Calculated gap between filled and empty levels and maximum shift of a host atom of 16 oxygen vacancies in crystals that contain oxygen (PBEsol, Quantum ESPRESSO).

| crystal | crystal structure | defect | gap between filled and empty levels (eV) | max. shift of a host atom (Å) |
|---|---|---|---|---|
| VSO5 | P4/n | O vacancy (1-fold site), cell of 27 atoms | 0.36 | 0.67 |
| WMoO6 | P4mm | O vacancy (next to 1 Mo), cell of 31 atoms | 0.00 | 0.45 |
| Cs2PbO3 | Cmcm | O vacancy (3-fold site), cell of 35 atoms | 1.45 | 0.45 |
| Cu2O | R-3m | O vacancy, cell of 23 atoms | 1.31 | 0.40 |
| MgZn2O3 | R3 | O vacancy (site 1 of 4), cell of 23 atoms | 1.61 | 0.28 |
| LaP3O9 | C222_1 | O vacancy (site 4 of 5), cell of 25 atoms | 4.18 | 0.28 |
| MgZn5O6 | Cm | O vacancy (site 5 of 6), cell of 35 atoms | 1.75 | 0.27 |
| Y2VGaO7 | Cm | O vacancy (site 1 of 5), cell of 32 atoms | 0.65 | 0.27 |
| LaYAl2O6 | R32 | O vacancy (6-fold site), cell of 39 atoms | 1.64 | 0.26 |
| YNbO4 | P2/c | O vacancy (3-fold site), cell of 23 atoms | 0.57 | 0.21 |
| MgCO3 | R-3c | O vacancy, cell of 39 atoms | 3.30 | 0.17 |
| GaInCdO4 | R3m | O vacancy (next to 3 Ga), cell of 27 atoms | 0.07 | 0.14 |
| Zr2HfTiO8 | Cm | O vacancy (site 7 of 8), cell of 35 atoms | 0.04 | 0.09 |
| LaYO3 | P3m1 | O vacancy (site 3 of 9), cell of 44 atoms | 0.36 | 0.08 |
| TiVO3 | R3c | O vacancy, cell of 39 atoms | 0.12 | 0.08 |
| MgO | rock salt | O vacancy, cell of 31 atoms | 3.09 | 0.01 |

Here the maximum shift of a host atom says little about the gap between filled and empty levels.